The longitudinal speed of sound, effective electron mass and transverse speed of sound of crystals of three elements from calculation

Calculated values of longitudinal speed of sound, effective electron mass and transverse speed of sound for 12 crystals of three elements are collected in the table. All calculations used PBE+D3(BJ) and were run in CP2K 2026.2.

| crystal | longitudinal speed of sound (km/s) | electron mass (mₑ) | transverse speed of sound (km/s) |
|---|---|---|---|
| Mg4ZnO5 (I4/m) | 8.595 | 0.311 | 5.205 |
| Al4AsP3 (Amm2) | 7.305 | 0.313 | 4.131 |
| Al4As3P (P-4m2) | 6.262 | 0.311 | 3.561 |
| Al2SbAs (P-4m2) | 5.157 | 0.139 | 2.907 |
| KBiO2 (R-3m) | 4.361 | 0.335 | 2.473 |
| LiAgS (half-Heusler) | 4.256 | 0.127 | 2.003 |
| Li3SI (R3) | 4.076 | 0.302 | 2.177 |
| K2BaS2 (P-3m1) | 4.041 | 0.320 | 2.225 |
| CsBiO2 (R-3m) | 3.935 | 0.317 | 2.185 |
| Cd2TeSe (P-4m2) | 3.300 | 0.049 | 1.512 |
| KLi3I4 (Pm-3m) | 3.049 | 0.310 | 1.781 |
| K3LiI4 (Pm-3m) | 2.730 | 0.376 | 1.527 |

At the top of the longitudinal speed of sound scale stands Mg4ZnO5 with 8.595 km/s, at the bottom K3LiI4 with 2.730 km/s. Crystals with a higher longitudinal speed of sound tend to have a higher transverse speed of sound as well. One departure from this trend concerns LiAgS and K2BaS2. Although the longitudinal speed of sound of LiAgS is higher (4.256 km/s versus 4.041 km/s), its transverse speed of sound is lower (2.003 km/s versus 2.225 km/s). Averaged over the 3 crystals that contain aluminium, the longitudinal speed of sound is 6.241 km/s, against 4.260 km/s for the rest.